For 8 crystals of space group R-3, we calculate the extinction coefficient at 193 nm and lattice parameter a with HSE06, running the calculations in VASP, and collect the results in the table below.

```
crystal    extinction coefficient at 193 nm  a (Å)
VAuO3                                  1.43  4.968
VCuO3                                  1.36  4.937
VAgO3                                  1.31  5.025
LiVO3                                  0.94  4.881
Ba2BiSbO6                              0.81  6.068
La2ScAlO6                              0.03  5.569
La2AlGaO6                              0.03  5.446
MgSiO3                                 0.00  4.724
```

Between MgSiO3, at 0.00, and VAuO3, at 1.43, lie the extinction coefficients at 193 nm of all the other crystals. The lattice parameters a scatter without a clear trend when we order the crystals by extinction coefficient at 193 nm. Split the table in two: 4 crystals contain vanadium and average an extinction coefficient at 193 nm of 1.26, and the remaining ones average 0.22.